Listed in the table are the band gaps of 11 crystals that contain gallium, computed with G0W0@HSE06 using the VASP code. Before these calculations, the structures had been relaxed with another method, r2SCAN. The mean atomic mass was not obtained from the calculations but simply worked out from each formula.

```
crystal            band gap (eV)  mean atomic mass (u)
MgAlGaO4 (Cm)              6.418                  26.4
MgGa2O4 (R3m)              5.383                  32.5
GaAlN2 (Pmc2_1)            4.967                  31.2
AlGaTeS2 (Cc)              3.765                  57.7
Ga2TeS2 (I4_1md)           3.756                  66.2
GaN (wurtzite)             3.615                  41.9
GaIn2Ag3S6 (C2/m)          2.286                  67.9
Ga2InAg3S6 (C2/m)          2.193                  64.2
NaGaHg2Se3S (Cm)           1.445                  95.4
Ga2BAs2P (Imm2)            1.270                  55.2
GaAgHg2Se3S (Cm)           0.713                 106.0
```

Of all the crystals in the table, MgAlGaO4 has the largest band gap, at 6.418 eV, and GaAgHg2Se3S the smallest band gap, at 0.713 eV. The band gap runs against the mean atomic mass here. In most pairs of crystals, the one with the higher mean atomic mass has the smaller band gap. One exception is worth pointing out: Ga2TeS2 has a higher mean atomic mass than Ga2BAs2P (66.2 u against 55.2 u), but its band gap is larger, 3.756 eV compared with 1.270 eV. Another exception is found with AlGaTeS2 and GaN. AlGaTeS2 has the higher mean atomic mass of the two (57.7 u against 41.9 u), yet its band gap is larger than that of GaN (3.765 eV against 3.615 eV). The 3 crystals that contain aluminium have a mean band gap of 5.050 eV, while the rest average 2.583 eV.